### Films that contain oxygen: computed ionisation energy and electron affinity

For 14 films that contain oxygen, the ionisation energy and electron affinity were obtained from RPBE calculations carried out in GPAW 26.7.0, and the results are compiled below. The crystal structures were not relaxed in these calculations but taken from a prior relaxation with PBE.

```
crystal            crystal structure                   film  ionisation energy (eV)  electron affinity (eV)
TeO3(100)                       Pnma                 10.6 Å                     8.3                     7.9
GeSnO4(100)                     Cmmm                 13.1 Å                     7.8                     7.1
Ti2SO3(100)                        –  9 Å, S at the surface                     6.2                     6.0
SnSiO4(010)                     Cmmm                 13.0 Å                     7.1                     5.7
TiO2(100)                          –  9 Å, O at the surface                     7.5                     5.2
Ga2O3(100)                      C2/m                 18.2 Å                     6.9                     4.8
NaAgO(110)              half-Heusler                  4.0 Å                     4.6                     3.8
HfTiO4(001)                     P2/c                 10.2 Å                     5.9                     3.6
SiGeO4(100)                     P2_1                  4.4 Å                     7.8                     3.5
ZrSiO4(001)                   I4_1/a                 10.6 Å                     7.2                     3.5
Hf3W2O10(001)                      –  8 Å, W at the surface                     3.8                     3.4
ZrHfO4(010)                     Pmmn                  3.6 Å                     6.1                     2.3
BaZrO2(11-20)                    R3m                  5.6 Å                     2.0                     1.9
Cs3Na6B3S2O7(100)                  –  9 Å, S at the surface                     3.2                     1.5
```

The upper end of the electron affinity range is occupied by TeO3(100) (7.9 eV) and the lower end by Cs3Na6B3S2O7(100) (1.5 eV). A broad positive correlation between ionisation energy and electron affinity is observed, with a higher ionisation energy mostly going together with a larger electron affinity. An exception is provided by SiGeO4(100) and Ti2SO3(100): SiGeO4(100) has the higher ionisation energy (7.8 eV against 6.2 eV), yet its electron affinity is smaller (3.5 eV against 6.0 eV). A mean electron affinity of 2.6 eV is found for the 3 crystals that contain zirconium, and of 4.8 eV for the others.